For 18 crystals of space group P3m1, Poisson's ratio, transverse speed of sound and longitudinal speed of sound were computed with UPET at the PET-OMAD-S level and are collected below.

| crystal | Poisson's ratio | transverse speed of sound (km/s) | longitudinal speed of sound (km/s) |
|---|---|---|---|
| Zn2Hg2TeS3 | 0.358 | 1.6 | 3.5 |
| Cu2AgRu | 0.365 | 2.2 | 4.8 |
| HfWCN | 0.249 | 3.4 | 5.9 |
| BeGeBi2 | 0.297 | 1.7 | 3.1 |
| Si3Ge | 0.256 | 3.9 | 6.8 |
| Zn3HgTe4 | 0.322 | 1.7 | 3.3 |
| NbW2CN2 | 0.277 | 3.6 | 6.6 |
| TaNb3N4 | 0.320 | 3.5 | 6.8 |
| ZrNb2Mo3N6 | 0.258 | 4.5 | 7.9 |
| Ga5InAs5N | 0.358 | 2.0 | 4.2 |
| CdHg5Te3S3 | 0.369 | 1.3 | 2.9 |
| Ga2BP3 | 0.254 | 3.8 | 6.6 |
| CuAuSnBi | 0.364 | 1.5 | 3.1 |
| Al2InAs2P | 0.281 | 2.9 | 5.2 |
| Si5Ge4Sn3 | 0.286 | 2.6 | 4.8 |
| Cd8Te3SeS4 | 0.382 | 1.5 | 3.5 |
| ScAlGa2N4 | 0.303 | 4.1 | 7.7 |
| TaWMoN3 | 0.309 | 3.3 | 6.3 |

The data show a tendency for transverse speed of sound to be higher where longitudinal speed of sound is higher. An exception is Cd8Te3SeS4, whose longitudinal speed of sound of 3.5 km/s exceeds that of BeGeBi2 (3.1 km/s), yet whose transverse speed of sound (1.5 km/s) is lower than that of BeGeBi2 (1.7 km/s). With 7.9 km/s, the longitudinal speed of sound of ZrNb2Mo3N6 is the highest in the set. At the other end, CdHg5Te3S3 has 2.9 km/s.